The table lists the mean nearest-neighbour distance and formation energy of 16 crystals that contain ruthenium, calculated with vdW-DF-C09 in SIESTA 5.4.2. The mean atomic mass was obtained from the formula and is not an output of the runs.

| crystal | structure | mean nearest-neighbour distance (Å) | formation energy (eV/atom) | mean atomic mass (u) |
|---|---|---|---|---|
| CoNi2Ru2Si10 | R3m | 2.3441 | −0.3720 | 44.0 |
| CoNiRu2Si8 | R3m | 2.3649 | −0.3547 | 45.4 |
| SrRuO3 | Imma | 2.0799 | −2.1553 | 47.3 |
| SrRuO3 | Cmcm | 2.0962 | −2.1237 | 47.3 |
| CoPdRu2Si8 | R3m | 2.3922 | −0.3001 | 49.3 |
| Ni2PtRu2Si10 | R3m | 2.3886 | −0.3569 | 53.0 |
| Al8CoNiRh2Ru4 | Cmmm | 2.5447 | −0.7394 | 59.0 |
| Al8CoCuRh2Ru4 | Cmmm | 2.5449 | −0.6995 | 59.3 |
| Al8CoRh2IrRu4 | Cmmm | 2.5608 | −0.7770 | 67.3 |
| Ba2RuPbO6 | P4/mmm | 2.2026 | −1.9945 | 67.9 |
| ScRuGe | P-62m | 2.5918 | −0.8160 | 72.9 |
| TiAlRu6 | Pmm2 | 2.6051 | −0.1769 | 85.2 |
| IrRu3 | Imm2 | 2.6483 | −0.0467 | 123.9 |
| Pt2RuTe6 | C2/m | 2.6818 | −0.1724 | 139.6 |
| IrRu | C2/m | 2.6574 | −0.0383 | 146.6 |
| Ir3Ru | Imm2 | 2.6801 | 0.0124 | 169.4 |

The mean nearest-neighbour distance is largest for Pt2RuTe6, at 2.6818 Å, and smallest for SrRuO3 (Imma), at 2.0799 Å. There is a tendency for the mean atomic mass to be higher when the mean nearest-neighbour distance is larger. CoPdRu2Si8 and Ba2RuPbO6 run counter to this tendency. The mean nearest-neighbour distance of CoPdRu2Si8 (2.3922 Å) exceeds that of Ba2RuPbO6 (2.2026 Å), whereas the mean atomic mass of CoPdRu2Si8 (49.3 u) is lower than that of Ba2RuPbO6 (67.9 u).